For 13 crystals that contain nitrogen, we calculate the minimum direct gap, density and volume per atom with r2SCAN+D3(BJ), running the calculations in GPAW 26.7.0, and collect the results in the table below. We take the mean atomic mass straight from each formula rather than from the calculations.

| crystal | minimum direct gap (eV) | density (g/cm³) | mean atomic mass (u) | volume per atom (Å³) |
|---|---|---|---|---|
| Al4PN3 (P-43m) | 0.29 | 3.0 | 22.6 | 12.512 |
| CaMg2AsN (P4/mmm) | 0.51 | 3.5 | 35.5 | 16.832 |
| AlGaIn2N4 (Pm) | 1.08 | 6.1 | 47.8 | 13.110 |
| SiCN2 (Pmn2_1) | 2.70 | 3.2 | 17.0 | 8.889 |
| AlGa2N3 (P3m1) | 2.86 | 5.2 | 34.7 | 11.201 |
| AlBN2 (P-6m2) | 2.95 | 2.2 | 16.5 | 12.256 |
| AlB3N4 (P-6m2) | 3.00 | 2.3 | 14.4 | 10.648 |
| LiMgN (half-Heusler) | 3.19 | 2.5 | 15.1 | 10.049 |
| AlB3N4 (Pmm2) | 3.39 | 2.3 | 14.4 | 10.309 |
| AlB6N7 (Fmm2) | 4.20 | 2.4 | 13.6 | 9.309 |
| AlB5N6 (P-62m) | 4.44 | 2.4 | 13.8 | 9.421 |
| BN (NiAs type) | 5.70 | 3.9 | 12.4 | 5.332 |
| BN (rock salt) | 6.55 | 3.9 | 12.4 | 5.278 |

Sort the crystals by minimum direct gap, and their mean atomic masses mostly run the other way. Compare AlGaIn2N4 with Al4PN3. The minimum direct gap is larger for AlGaIn2N4, 1.08 eV against 0.29 eV, and still the mean atomic mass of AlGaIn2N4 is higher: 47.8 u against 22.6 u.